For 6 crystals of space group P-3m1 that contain tin, we calculate the density, mean nearest-neighbour distance and formation energy with MACE-MPA-0, running the calculations in MACE, and collect the results in the table below. The mean atomic mass is simple arithmetic on the formula, not an output of the calculations.

| crystal | density (g/cm³) | mean nearest-neighbour distance (Å) | mean atomic mass (u) | formation energy (eV/atom) |
|---|---|---|---|---|
| HgSnPb4Te6 | 7.8 | 3.1942 | 159.5 | -0.339 |
| NiAuSn2 | 10.0 | 2.6686 | 123.3 | -0.233 |
| CdSnPb4Te6 | 7.5 | 3.2030 | 152.1 | -0.390 |
| ZnSnPb4Te6 | 7.5 | 3.1663 | 148.2 | -0.354 |
| CoNiSn2 | 8.5 | 2.5924 | 88.8 | -0.105 |
| CoCu2Au3Sn6 | 9.7 | 2.6795 | 124.1 | -0.099 |

Crystals with a higher density mostly have a higher formation energy as well. With a density of 10.0 g/cm³, NiAuSn2 outranks CoNiSn2 at 8.5 g/cm³. Its formation energy, however, comes out lower: -0.233 eV/atom for NiAuSn2 against -0.105 eV/atom for CoNiSn2. The 3 crystals that contain lead have a mean density of 7.6 g/cm³, while the others average 9.4 g/cm³.